# Computed electron affinity, band gap and ionisation energy for sheets that contain oxygen

Below are the electron affinity, band gap and ionisation energy of 12 sheets that contain oxygen. All values were calculated with PBE0@PBE in GPAW. Structural relaxation had been done separately, with PBE+D3(BJ).

```
crystal            form  electron affinity (eV)  band gap (eV)  ionisation energy (eV)
SnPbO2         4 layers                    2.22            2.0                   4.167
PtO2       single layer                    4.63            4.0                   8.616
SnO        single layer                    2.34            4.1                   6.398
IO3            2 layers                    5.54            4.1                   9.604
LiIO4          3 layers                    5.60            4.8                  10.376
Mg2H2O3        3 layers                    0.53            5.0                   5.529
CdBiClO2   single layer                    3.16            5.0                   8.181
YIO        single layer                    1.94            5.3                   7.246
CdMoTeO6   single layer                    3.86            5.5                   9.321
ZrMo2O8        3 layers                    4.73            5.7                  10.382
Na2SnH6O6      2 layers                    1.41            6.2                   7.624
AlOF           2 layers                    1.49            8.2                   9.648
```

The ionisation energy ranged from 4.167 eV for SnPbO2 to 10.382 eV for ZrMo2O8. As a tendency, crystals with a higher ionisation energy also showed a larger electron affinity. One exception was AlOF: its ionisation energy was higher than that of CdBiClO2 (9.648 eV against 8.181 eV), yet its electron affinity was smaller (1.49 eV against 3.16 eV). Taken as a group, the 3 crystals that contain tin averaged 6.063 eV in ionisation energy, the remaining ones 8.767 eV. With almost equal ionisation energy (9.604 eV for IO3, 9.648 eV for AlOF), the two differed clearly in electron affinity, at 5.54 eV and 1.49 eV.